# Crystals of space group I-42m: calculated band gap and mean nearest-neighbour distance

Calculations with LDA in VASP supplied the band gap and mean nearest-neighbour distance shown here for 8 crystals of space group I-42m. Unlike the other columns, the mean atomic mass comes directly from the formula, not from calculation.

| crystal | band gap (eV) | mean nearest-neighbour distance (Å) | mean atomic mass (u) |
|---|---|---|---|
| EuTi2PbO6 | 0.000 | 2.0634 | 55.1 |
| ZrHfO4 | 4.124 | 2.0569 | 55.6 |
| NaAg2BiS4 | 0.000 | 2.4936 | 72.0 |
| NaAg2AsS4 | 0.759 | 2.3297 | 55.2 |
| NaAg2PS4 | 1.493 | 2.2441 | 49.7 |
| NaAg2SbS4 | 0.513 | 2.4391 | 61.1 |
| GaInAg2Te4 | 0.000 | 2.6687 | 113.8 |
| Hf3TiO8 | 3.352 | 1.9609 | 59.3 |

Along the series NaAg2PS4 1.493 eV, NaAg2AsS4 0.759 eV, NaAg2SbS4 0.513 eV, NaAg2BiS4 0.000 eV, only one element changes, moving down its group, and the band gap falls at each step. Sorting by mean nearest-neighbour distance shows a tendency: the larger the mean nearest-neighbour distance, the smaller the band gap, with some departures. NaAg2AsS4 and EuTi2PbO6 run against this tendency: NaAg2AsS4 has the larger mean nearest-neighbour distance of the two (2.3297 Å against 2.0634 Å), yet its band gap is larger (0.759 eV against 0.000 eV). Splitting the table, the 3 crystals that contain oxygen average 2.492 eV in band gap, while the others average 0.553 eV. For EuTi2PbO6 and ZrHfO4, the mean nearest-neighbour distance hardly differs (2.0634 Å against 2.0569 Å), while the band gap does (0.000 eV against 4.124 eV).